### Calculated electron affinity, minimum direct gap and ionisation energy of films that contain selenium

Calculated electron affinity, minimum direct gap and ionisation energy for 7 films that contain selenium. Method: HSE06+D3(BJ). Code: VASP. Geometry came from an earlier relaxation with PBE, not with the method used here.

| crystal | crystal structure | film | electron affinity (eV) | minimum direct gap (eV) | ionisation energy (eV) |
|---|---|---|---|---|---|
| HgSe(110) | zinc blende | 19.9 Å | 5.3 | 0.515 | 5.796 |
| CdHgSeS(11-20) | P3m1 | 8.6 Å | 4.4 | 2.008 | 6.401 |
| CdSe(10-10) | wurtzite | 11.4 Å | 4.3 | 2.001 | 6.258 |
| Bi3SbTe5Se(010) | Cm | 8.6 Å | 4.0 | 1.587 | 5.471 |
| Cd2SeS(11-20) | P3m1 | 6.4 Å | 3.8 | 2.770 | 6.542 |
| Zn2CdSe2S(010) | Cm | 8.1 Å | 3.7 | 2.789 | 6.451 |
| ZnSe(10-10) | wurtzite | 7.0 Å | 3.5 | 2.853 | 6.342 |

Crystals with a larger electron affinity mostly have a smaller minimum direct gap. Not without exceptions. Compare CdHgSeS(11-20) and Bi3SbTe5Se(010). CdHgSeS(11-20) has the larger electron affinity, 4.4 eV against 4.0 eV. But its minimum direct gap is larger, 2.008 eV against 1.587 eV. 3 crystals contain sulfur. Their mean minimum direct gap is 2.522 eV. The others average 1.739 eV.